**Minimum direct gaps across a set of crystals that contain titanium**

I ran PBE calculations in GPAW for 16 crystals that contain titanium, and the table gives the resulting minimum direct gaps. All structures had been relaxed with LDA first, and the calculations here were done on those. The mean atomic mass was not a result of the calculations but followed from the formula.

\begin{tabular}{lrr}
\hline
crystal & minimum direct gap (eV) & mean atomic mass (u) \\
\hline
TiSnPb2O6 (P4mm) & 2.0 & 67.70 \\
TiSnPb2O6 (P4/mmm) & 2.4 & 67.70 \\
ZrTiPb2O6 (P4mm) & 2.0 & 64.95 \\
ZrTi2Pb3O9 (P4/mmm) & 1.6 & 63.50 \\
Ba2HfTiO6 (P4/mmm) & 2.5 & 59.70 \\
TiBr2O (P4/mmm) & 0.7 & 55.92 \\
TiPbO4 (Cmmm) & 0.8 & 53.18 \\
ZrHf2TiO8 (Amm2) & 2.9 & 52.01 \\
ZrHf2TiO8 (P-42m) & 3.5 & 52.01 \\
ZrTiS4 (P-4m2) & 0.3 & 44.56 \\
TiWO5 (I4mm) & 0.8 & 44.53 \\
NaTi2BiO6 (P4mm) & 2.5 & 42.37 \\
HfTi3O8 (C222) & 2.4 & 37.51 \\
BaCaTi2O6 (Pm) & 2.3 & 36.91 \\
TiO2 (P3\_121) & 3.6 & 26.62 \\
Li2TiMoO6 (R-3) & 1.9 & 25.37 \\
\hline
\end{tabular}

Of all the crystals in the table, TiO2 came out with the largest minimum direct gap, 3.6 eV, while ZrTiS4 came out with the smallest minimum direct gap, 0.3 eV. There was no clear trend between the minimum direct gap and the mean atomic mass in this set. I split the table into the 4 crystals that contain hafnium and the remainder. The mean minimum direct gap was 2.8 eV for the first group and 1.7 eV for the second.